This table holds calculated band gap, formation energy and density for 14 crystals that contain rubidium. I ran the calculations in the unnamed plane-wave code at the r2SCAN level. The mean atomic mass is listed for reference and follows from the formula alone.

| crystal | structure | band gap (eV) | mean atomic mass (u) | formation energy (eV/atom) | density (g/cm³) |
|---|---|---|---|---|---|
| RbCa2Nb3O10 | P4/mmm | 2.09 | 37.8 | -3.014 | 4.37 |
| Rb2ZrCl6 | Fm-3m | 4.01 | 52.8 | -2.286 | 2.96 |
| RbPH2O4 | I-42d | 6.20 | 22.8 | -1.951 | 2.91 |
| Rb2Sn2O3 | R-3m | 1.37 | 65.2 | -1.577 | 4.65 |
| RbNaCuBr4 | I-4m2 | 0.32 | 70.2 | -1.219 | 3.20 |
| RbFeBr4 | P4/mmm | 0.88 | 76.8 | -1.159 | 3.58 |
| Cs2RbGe3I9 | P-3m1 | 0.57 | 114.1 | -1.041 | 4.54 |
| RbCuAgBr4 | P4_2/mmc | 0.00 | 82.4 | -0.868 | 3.91 |
| Rb2P3 | Fmmm | 0.99 | 52.8 | -0.574 | 2.72 |
| RbCd2AsSe | I-4m2 | 0.00 | 92.8 | -0.571 | 4.56 |
| Rb2Bi3 | Fmmm | 0.00 | 159.6 | -0.394 | 5.97 |
| Rb3Ag3Bi2 | P-6m2 | 0.00 | 124.7 | 0.063 | 5.77 |
| RbKSr6 | P-6m2 | 0.00 | 81.3 | 0.123 | 2.18 |
| RbKBa5Sr | Amm2 | 0.00 | 112.4 | 0.124 | 2.69 |

- A mean band gap of 3.22 eV is found for the 3 crystals that contain oxygen, against 0.62 eV for the remaining ones.
- I find that a larger band gap usually goes with a lower formation energy here.
- One deviation concerns Rb2P3 and RbNaCuBr4: with 0.99 eV against 0.32 eV, Rb2P3 has the larger band gap, yet its formation energy, -0.574 eV/atom, is higher than the -1.219 eV/atom of RbNaCuBr4.